**Band gap, effective electron mass and effective hole mass of crystals that contain antimony**

Here we turn to 19 crystals that contain antimony. Their band gap, effective electron mass and effective hole mass, as calculated with PBEsol in VASP 6.6.1, are listed in the table that follows.

| crystal | structure | band gap (eV) | electron mass (mₑ) | hole mass (mₑ) |
|---|---|---|---|---|
| InAlSb2 | F-43m | 0.47 | 0.04 | 0.09 |
| Al5InSb6 | P31m | 0.82 | 0.15 | 0.18 |
| MgGeSb2 | Pna2_1 | 0.37 | 0.05 | 0.10 |
| Al2Ga2GeSb2Te | C2 | 0.61 | 0.15 | 0.23 |
| Cd2Si2SbAs3 | C2 | 0.32 | 0.04 | 0.07 |
| Al2Ga2SbAsP2 | C2 | 0.86 | 0.15 | 0.22 |
| BiSbO4 | C2/c | 2.70 | 0.71 | 4.30 |
| AlIn3B2Sb3P3 | P31m | 0.57 | 0.18 | 0.17 |
| LaNiSb | half-Heusler | 0.46 | 0.53 | 0.26 |
| AlGaInSb3 | Cc | 0.34 | 0.02 | 0.06 |
| Cs5Sr2Sb3 | I4/mmm | 0.38 | 0.21 | 0.59 |
| Sc2Hg3Sb4 | P-43m | 0.32 | 0.40 | 0.11 |
| Al2Ga2SbAsP2 | Cm | 0.50 | 0.13 | 0.19 |
| Al5Sb3AsP | R3m | 0.30 | 0.12 | 0.21 |
| CuAgSb2S4 | Pmn2_1 | 0.85 | 0.57 | 1.82 |
| Al3Ga2Sb4As | Cm | 0.53 | 0.05 | 0.11 |
| KZnSb | P6_3mc | 0.30 | 0.04 | 0.11 |
| PbSb2O6 | R3 | 0.95 | 1.06 | 3.22 |
| Ca4In4Sb3As | R3m | 0.33 | 0.73 | 0.48 |

The effective hole mass is largest for BiSbO4, where it reaches 4.30 mₑ, and smallest for AlGaInSb3, where it comes to 0.06 mₑ. We can see a general tendency here: where the effective hole mass is larger, the effective electron mass is mostly larger as well. Al5Sb3AsP is one case that doesn't fit. Its effective hole mass of 0.21 mₑ is larger than the 0.11 mₑ of Sc2Hg3Sb4. Its effective electron mass of 0.12 mₑ is smaller than the 0.40 mₑ of Sc2Hg3Sb4.